The table below lists the volume per atom and transverse speed of sound of 11 crystals of three elements. All values were calculated with PBE in the unnamed code.

```
crystal   structure  volume per atom (Å³)  transverse speed of sound (km/s)
Mn2NiO3       P-3m1                10.246                              3.01
LiNi3C        Pm-3m                10.585                              2.93
Sc3InN4        Cmmm                11.875                              4.87
ZrGeO4         P2/c                12.686                              3.02
TaAgO3        Fd-3m                14.585                              2.78
Li4Mg3Bi      Im-3m                20.483                              2.45
In6AsP5        C222                26.946                              2.53
ZnCd3Se4      P-43m                28.067                              1.81
Sn4Te3S5        R3m                28.456                              1.43
Hf3TiSe8       Pmm2                29.875                              1.23
TlBiTe2        R-3m                36.305                              1.50
```

The largest volume per atom in the table was found for TlBiTe2, at 36.305 Å³, while the smallest volume per atom was that of Mn2NiO3, at 10.246 Å³. Crystals with a larger volume per atom tended to have a lower transverse speed of sound.

An exception to this was Sc3InN4: its volume per atom (11.875 Å³) was larger than that of Mn2NiO3 (10.246 Å³), but its transverse speed of sound (4.87 km/s) was higher than that of Mn2NiO3 (3.01 km/s). Averaged over the 3 crystals that contain oxygen, the volume per atom was 12.506 Å³. For the other crystals it was 24.074 Å³.

With PBE, volumes tend to be slightly too large and densities slightly too low.